# Point defects in crystals that contain tin, with maximum shift of a host atom, outward shift of the neighbours and defect formation energy

Listed: maximum shift of a host atom, outward shift of the neighbours and defect formation energy of 7 point defects in crystals that contain tin, computed with r2SCAN+D3(BJ) in the unnamed code.

```
crystal,crystal structure,defect,max. shift of a host atom (Å),mean outward shift of neighbours (Å),defect formation energy (eV)
TiPt2SnSe8,P3m1,"Ti-on-Pt antisite (site 1 of 2), cell of 36 atoms",0.1,0.1,-1.791
Hf3Sn3Te4Se2S6,P3,"S-on-Se antisite (next to 3 Hf), cell of 36 atoms",0.0,0.0,-0.482
Ge2Sn3,R-3m,"Ge-on-Sn antisite (next to 3 Ge and 1 Sn), cell of 30 atoms",0.2,-0.1,0.152
SiGe2SnSe4S4,Pm,"S vacancy (next to 2 Ge and 1 Sn), cell of 23 atoms",0.8,0.1,1.291
Ti2Sn3Se4S6,P3m1,"S vacancy (site 2 of 6), cell of 44 atoms",0.4,0.4,2.237
Si3SnC4,P-43m,"Si-on-C antisite, cell of 64 atoms",0.3,0.2,3.336
CdSn5O6,Pmm2,"O vacancy (site 4 of 4), cell of 23 atoms",0.5,-0.1,3.577
```

Where the defect formation energy is higher, the maximum shift of a host atom is usually larger as well. Compare the Si-on-C antisite in Si3SnC4 (defect formation energy 3.336 eV, maximum shift of a host atom 0.3 Å) with the S vacancy in SiGe2SnSe4S4 (defect formation energy 1.291 eV, maximum shift of a host atom 0.8 Å). The Si-on-C antisite in Si3SnC4 has the higher defect formation energy, yet the smaller maximum shift of a host atom. The mean defect formation energy is 0.314 eV for the 4 crystals that contain selenium and 2.355 eV for all others. The O vacancy in CdSn5O6 has the highest defect formation energy in the table, at 3.577 eV. The Ti-on-Pt antisite in TiPt2SnSe8 has the lowest, at −1.791 eV.

Defect energies are for neutral defects, with atoms exchanged with the pure elements.